Using GPAW 26.7.0 with PBEsol, we calculated the ionisation energy, minimum direct gap and electron affinity for 10 sheets that contain hafnium. The table shows what came out. Before these calculations, the structures were relaxed with a different method, PBE+D3(BJ).

```json
[
  {"crystal": "LiHf2CuSe5", "form": "2 layers", "ionisation energy (eV)": 4.600, "minimum direct gap (eV)": 0.25, "electron affinity (eV)": 4.35},
  {"crystal": "ZrHf2Se6", "form": "3 layers", "ionisation energy (eV)": 5.448, "minimum direct gap (eV)": 0.29, "electron affinity (eV)": 5.29},
  {"crystal": "Zr2HfSe6", "form": "single layer", "ionisation energy (eV)": 5.529, "minimum direct gap (eV)": 0.47, "electron affinity (eV)": 5.18},
  {"crystal": "Hf2Se3S", "form": "3 layers", "ionisation energy (eV)": 5.556, "minimum direct gap (eV)": 0.35, "electron affinity (eV)": 5.27},
  {"crystal": "HfSeS", "form": "parallel, S over S", "ionisation energy (eV)": 5.716, "minimum direct gap (eV)": 1.39, "electron affinity (eV)": 5.22},
  {"crystal": "Hf3Se2S4", "form": "2 layers", "ionisation energy (eV)": 5.861, "minimum direct gap (eV)": 0.83, "electron affinity (eV)": 5.20},
  {"crystal": "HfPtS4", "form": "3 layers", "ionisation energy (eV)": 6.029, "minimum direct gap (eV)": 1.00, "electron affinity (eV)": 5.29},
  {"crystal": "HfS2", "form": "3 layers", "ionisation energy (eV)": 6.297, "minimum direct gap (eV)": 1.83, "electron affinity (eV)": 5.31},
  {"crystal": "ZrHfS4", "form": "2 layers", "ionisation energy (eV)": 6.337, "minimum direct gap (eV)": 0.95, "electron affinity (eV)": 5.41},
  {"crystal": "HfSnS4", "form": "2 layers", "ionisation energy (eV)": 6.515, "minimum direct gap (eV)": 0.84, "electron affinity (eV)": 6.29}
]
```

Crystals with a higher ionisation energy mostly have a larger minimum direct gap as well. HfSnS4 and HfSeS go against this. Although HfSnS4 has the higher ionisation energy of the two, 6.515 eV against 5.716 eV, its minimum direct gap is smaller, 0.84 eV against 1.39 eV.